Here I collect 7 crystals that contain niobium together with their density, effective electron mass and mean nearest-neighbour distance. All values come from my own PBEsol calculations in VASP.

```
crystal    structure  density (g/cm³)  electron mass (mₑ)  mean nearest-neighbour distance (Å)
Li4Nb4SO7         Cm              5.5               2.051                                2.094
LaYNb2O8          P2              5.9               1.786                                1.980
NbVO5           P2/m              3.4               1.283                                1.774
NbSi2BiO8      I-4m2              5.8               1.267                                1.739
CaNb2O6         C2/m              4.4               1.171                                1.914
Y2TaNbO8        Pnc2              6.3               1.096                                1.980
Li2TaNbO6       P4/m              5.7               0.441                                2.047
```

I can make out no clear relation between density and effective electron mass in this table.